Calculations with r2SCAN in VASP have given us the maximum atomic spin moments of 7 crystals of four elements, which are set out in the table below. All calculations start from structures that had previously been relaxed with PBE+U. Unlike the other columns, the mean atomic mass was not calculated but taken from the formula of each crystal.

| crystal | mean atomic mass (u) | max. spin moment of an atom (μB) |
|---|---|---|
| RbNiPbO4 (Pnma) | 59.34 | 1.80 |
| La4Co2NiO10 (I4/mmm) | 52.48 | 1.42 |
| VNi2TeO6 (R3) | 39.19 | 1.64 |
| Nb2Mn2Ni2O9 (P-3c1) | 37.14 | 4.44 |
| Sr3CaCr4O12 (Pm) | 35.15 | 1.94 |
| V4Co7CuO16 (Pmm2) | 33.42 | 2.80 |
| CrSnBO5 (P3_121) | 32.69 | 1.06 |

Among these crystals, Nb2Mn2Ni2O9 has the largest maximum atomic spin moment, at 4.44 μB, while CrSnBO5 has the smallest, at 1.06 μB. Knowing the maximum atomic spin moment of a crystal in this table tells us little about its mean atomic mass.

The calculations do not establish that all of these crystals can be made, and some of them are purely hypothetical.